Calculated band gaps for crystals that contain arsenic

Below are 7 crystals that contain arsenic. Their band gaps come from calculations with PBEsol, run in GPAW. Before these calculations, each structure had been relaxed with r2SCAN. The mean atomic mass follows from the formula alone. No calculation of the crystal is needed for it.

```
crystal	structure	mean atomic mass (u)	band gap (eV)
PdPtAs4	P-1	100	0.36
AlIn2SbAs2	Imm2	88	0.00
AlSbAs2	P3m1	75	0.00
BaAsH	R3m	71	0.48
Ga3AlAs4	P-43m	67	0.79
Ga3As2P	Cc	65	0.90
Al5GaAs6	Pmm2	55	1.32
```

Of the crystals in the table, 3 contain gallium. These have a mean band gap of 1.00 eV. The other crystals have a mean of 0.21 eV. The mean atomic mass and the band gap tend to move in opposite directions. A crystal with a higher mean atomic mass usually has a smaller band gap. PdPtAs4 and AlSbAs2 go against this tendency. PdPtAs4 has the higher mean atomic mass of the two (100 u and 75 u), but its band gap of 0.36 eV is larger than that of AlSbAs2, which is 0.00 eV.